Band gap and volume per atom of crystals that contain oxygen

Here are calculated values for 10 crystals that contain oxygen, covering band gap and volume per atom, obtained with PBE using VASP 6.6.1.

```
crystal            structure  band gap (eV)  volume per atom (Å³)
CsMo2O6                Fd-3m            0.0                 15.64
BaNaNbBiO6             F-43m            0.0                 15.23
Ca2LaTaO6               I4/m            3.5                 14.80
LaZr2CuO6             P4/mmm            0.7                 13.98
SrMoO3      cubic perovskite            0.0                 12.81
Mg2Sn3O8              P6_3mc            2.0                 12.60
Mg3ZnO4                P-43m            2.6                 12.23
LuNbGe2O8              I-4m2            2.9                 12.06
WSi2SnO8               I-4m2            0.0                 11.04
AlCuO2                  P4mm            0.0                 10.98
```

CsMo2O6 has the largest volume per atom in the table at 15.64 Å³, while AlCuO2 has the smallest at 10.98 Å³. There is no obvious connection between the volume per atom and the band gap across these crystals. Keep in mind that PBE tends to give band gaps smaller than those measured.